## Densities of states near the Fermi level across crystals that contain silicon

Using the unnamed code with HSE06, we obtained the densities of states near the Fermi level of 12 crystals that contain silicon, listed in the table below. Before these calculations, all structures were relaxed with a different method, r2SCAN. The mean atomic mass column is computed from the chemical formula alone.

```
crystal            mean atomic mass (u)  DOS within 0.2 eV of the Fermi level (states/eV per atom)
BaPdSiGe2 (I4mm)                     83                                                      0.344
Zr2WSi2 (P4/mbm)                     84                                                      0.252
TaNiSi4 (R-3m)                       59                                                      0.384
FeSi (CsCl type)                     42                                                      0.071
Si3Ge4C (R3m)                        48                                                      0.030
SiGePb (C2/m)                       103                                                      0.057
Ti3Si (Pmmn)                         43                                                      0.482
HfSi2 (P6_422)                       78                                                      0.287
Ti2SiN (P6_3/mmc)                    34                                                      0.266
Ti2MoSi6 (C222)                      40                                                      0.225
VSi2 (P6_222)                        36                                                      0.376
TiNb2Si6 (C222)                      45                                                      0.203
```

Ti3Si reaches the highest density of states near the Fermi level in the table (0.482 states/eV per atom), while Si3Ge4C has the lowest (0.030 states/eV per atom). Sorting the crystals by density of states near the Fermi level gives no recognizable pattern in the mean atomic mass.